Formation energy and mean nearest-neighbour distance of crystals of space group R3m that contain sulfur

Here we look at 14 crystals of space group R3m that contain sulfur. Their formation energy and mean nearest-neighbour distance, given in the table, come from calculations with PET-OMat-S+D3(BJ) carried out in UPET. Only the mean atomic mass does not stem from the calculations, since the formula already determines it.

| crystal | formation energy (eV/atom) | mean atomic mass (u) | mean nearest-neighbour distance (Å) |
|---|---|---|---|
| GaSbTe2S | −0.2026 | 95.7 | 2.773 |
| BiSb3S6 | −0.3730 | 76.7 | 2.717 |
| InBiS3 | −0.5643 | 84.0 | 2.668 |
| In8TeSe6S | −0.4709 | 97.0 | 2.648 |
| In4CdAs4S | −0.2568 | 90.3 | 2.604 |
| In2SeS | −0.5398 | 85.2 | 2.600 |
| MgCdSeS | −0.9705 | 61.9 | 2.492 |
| Ga2SeS | −0.6295 | 62.6 | 2.412 |
| WS2 | −0.9487 | 82.7 | 2.407 |
| Al2SeS | −0.7727 | 41.2 | 2.384 |
| CdZnS2 | −0.7478 | 60.5 | 2.382 |
| Zn2SeS | −0.7537 | 60.4 | 2.360 |
| Zn7Se3S4 | −0.7701 | 58.8 | 2.359 |
| Zn3BeSeS3 | −0.8545 | 47.5 | 2.215 |

As a rule, though not without exceptions, a higher formation energy goes together with a larger mean nearest-neighbour distance in this table. A case that runs against it is Zn2SeS, whose formation energy of −0.7537 eV/atom exceeds the −0.9705 eV/atom of MgCdSeS, while its mean nearest-neighbour distance of 2.360 Å is smaller than the value for MgCdSeS, 2.492 Å.

Once more the tendency fails for Zn7Se3S4 and WS2. Of the two, Zn7Se3S4 shows the higher formation energy, −0.7701 eV/atom against −0.9487 eV/atom, but Zn7Se3S4's mean nearest-neighbour distance of 2.359 Å is smaller than the value of 2.407 Å obtained for WS2. The formation energy is highest for GaSbTe2S, at −0.2026 eV/atom, and lowest for MgCdSeS, at −0.9705 eV/atom. If we split the table, the 4 crystals that contain indium come to a mean formation energy of −0.4579 eV/atom, and the remaining ones to −0.7023 eV/atom. The formation energy increases steadily through the series Al2SeS −0.7727 eV/atom, Ga2SeS −0.6295 eV/atom, In2SeS −0.5398 eV/atom, in which one element descends its group of the periodic table.